# Calculated band gaps for crystals that contain germanium

The table below lists the band gaps of 8 crystals that contain germanium, calculated with PBEsol in FLEUR. The geometries are taken from an earlier relaxation carried out with r2SCAN. No calculation lies behind the mean atomic mass, which is determined by the composition given in the formula. Band gaps calculated with PBEsol are usually smaller than measured ones.

| crystal | mean atomic mass (u) | band gap (eV) |
|---|---|---|
| Co2SiGe3 (Pn-3m) | 60.6 | 0.00 |
| NiPt3Si3Ge (Pm) | 100.1 | 0.00 |
| VGe (P2_13) | 61.8 | 0.00 |
| Ge3SnO8 (C2/m) | 38.7 | 1.30 |
| ZnGa2GeN4 (I-42m) | 41.7 | 1.66 |
| SrAg2Ge2 (I4/mmm) | 89.7 | 0.00 |
| ZnCdSiGeO6 (Pc) | 37.4 | 2.22 |
| MgGeO2 (R-3m) | 32.2 | 0.87 |

On the whole, the band gap runs against the mean atomic mass. Where the mean atomic mass is higher, the band gap is usually smaller. Compare ZnGa2GeN4 with MgGeO2. The former has the higher mean atomic mass, 41.7 u against 32.2 u, but its band gap is larger, 1.66 eV against 0.87 eV. The 3 crystals that contain oxygen have a mean band gap of 1.46 eV, while the remaining ones average 0.33 eV.